## Computed Debye temperature, elastic constant C44, shear modulus and minimum optical phonon frequency of crystals that contain chromium

Using UPET at the PET-OMat-S level, we obtain the Debye temperature, elastic constant C44, shear modulus and minimum optical phonon frequency of 11 crystals that contain chromium, listed in the table.

```
crystal	elastic Debye temperature (K)	C44 (GPa)	shear modulus (GPa)	min. optical phonon at Γ (cm⁻¹)
Cr2NiSe4 (spinel)	219.8	14.53	18.0	87
CrCuTe2 (P-3m1)	178.6	14.80	15.6	58
MnCrBi2 (P-3m1)	199.9	45.70	27.6	85
Cr3Ge2 (P-6m2)	413.5	57.48	66.2	109
Nb4Cr2C3 (P-3m1)	476.4	58.75	82.1	52
CrW2O9 (P4/mmm)	597.9	59.33	106.6	-235
Cr6InSi (Pm-3)	495.4	85.38	90.0	137
Cr6GaSi (R-3m)	533.1	88.17	95.7	153
CrCo3 (R-3m)	488.6	89.27	93.6	105
Nb2CrN3 (P-6m2)	695.0	111.75	157.3	76
CrNiP2 (P-3m1)	504.9	145.62	71.0	183
```

Sorting by shear modulus, we find that the Debye temperature mostly rises along with it. A case that does not fit is the comparison of CrCo3 (shear modulus 93.6 GPa, Debye temperature 488.6 K) with CrNiP2 (shear modulus 71.0 GPa, Debye temperature 504.9 K), where the higher shear modulus is accompanied by a lower Debye temperature. The table reports phonon frequencies, and negative values in it denote imaginary frequencies. These indicate that the crystal is not stable in the structure we compute.